Table of mean nearest-neighbour distance, maximum zone-centre phonon frequency without LO shift and minimum optical phonon frequency for crystals of space group P3m1

Below are the mean nearest-neighbour distance, maximum zone-centre phonon frequency without LO shift and minimum optical phonon frequency of 7 crystals of space group P3m1, all calculated with PET-OMAD-S in UPET 0.3.1.

```
crystal     mean nearest-neighbour distance (Å)  max. phonon at Γ, no LO shift (cm⁻¹)  min. optical phonon at Γ (cm⁻¹)
MgCd3Te2S2                               2.5942                                   342                             25.4
Cd6Te2SeS3                               2.5881                                   284                             21.0
ZrSi3Ge3C                                2.2294                                   703                             53.7
Hf3Ti3C4                                 2.1534                                   639                            -35.7
CaGaSnH                                  2.1456                                  1248                            134.4
NbAl2Si5C4                               2.1205                                   707                            -26.9
YAl3Ga2N6                                1.9378                                   808                             22.1
```

Crystals with a larger mean nearest-neighbour distance mostly have a lower maximum zone-centre phonon frequency without LO shift, though not in every case. MgCd3Te2S2 doesn't follow this. Its mean nearest-neighbour distance is larger than that of Cd6Te2SeS3 (2.5942 Å against 2.5881 Å), yet its maximum zone-centre phonon frequency without LO shift, 342 cm⁻¹, is higher than the 284 cm⁻¹ of Cd6Te2SeS3.

Hf3Ti3C4 and CaGaSnH have nearly the same mean nearest-neighbour distance (2.1534 Å and 2.1456 Å), but clearly different values of the maximum zone-centre phonon frequency without LO shift: 639 cm⁻¹ against 1248 cm⁻¹. The largest mean nearest-neighbour distance belongs to MgCd3Te2S2 (2.5942 Å), while YAl3Ga2N6 has the smallest (1.9378 Å). You will see some negative values among the phonon frequencies. Those are imaginary frequencies, and they mean the structure isn't stable in this form.